Crystals of four elements with their calculated maximum atomic spin moments

This table gives calculated maximum atomic spin moments for 9 crystals of four elements. The method is HISS, and the calculations were done in the unnamed code. Relaxation of the structures was done earlier, using HSE06. The mean atomic mass is taken from the formula of each crystal. It is not a result of the calculations.

| crystal | structure | mean atomic mass (u) | max. spin moment of an atom (μB) |
|---|---|---|---|
| Ba2CuP2O8 | C2/m | 41 | 0.80 |
| BaY2NiO5 | Immm | 50 | 1.72 |
| La2MgMnO6 | R-3 | 45 | 2.74 |
| La2MnCdO6 | R-3 | 54 | 2.79 |
| La2MnCdO6 | R3 | 54 | 2.83 |
| Ba2Al3FeO8 | P3 | 39 | 4.00 |
| Ba2GaFe3O8 | P3 | 46 | 4.02 |
| MgMnW2O8 | P2 | 48 | 4.40 |
| MgMnW2O8 | P-1 | 48 | 4.40 |

Crystals that contain magnesium, 3 in all, average 3.85 μB in maximum atomic spin moment, against 2.69 μB for the rest. Sorted by mean atomic mass, the crystals show no orderly pattern in their maximum atomic spin moments.